For 9 crystals of space group P4mm, the minimum direct gaps were obtained from G0W0@PBE calculations carried out with VASP, and the results are collected in the following table. Before the calculations, the structures were relaxed with PBE. The mean atomic mass given in the table is derived from the composition rather than from the calculations.

```
crystal	mean atomic mass (u)	minimum direct gap (eV)
BaTiO3	46.6	3.9
NaTi2BiO6	42.4	4.2
SrTiO3	36.7	3.9
NaBiBr2F2	71.6	3.0
K2TaNbO6	44.8	3.6
MgTiO3	24.0	5.1
ZrTiPb2O6	64.9	3.6
CaTiO3	27.2	4.9
CaZrO3	35.9	5.4
```

Of all the entries, CaZrO3 shows the largest minimum direct gap (5.4 eV) and NaBiBr2F2 the smallest (3.0 eV). As a rule, those crystals whose mean atomic mass is higher have a minimum direct gap that is smaller. Not every pair follows the trend. BaTiO3, whose mean atomic mass is higher than that of K2TaNbO6 (46.6 u versus 44.8 u), has a minimum direct gap of 3.9 eV, which is larger than the 3.6 eV found for K2TaNbO6.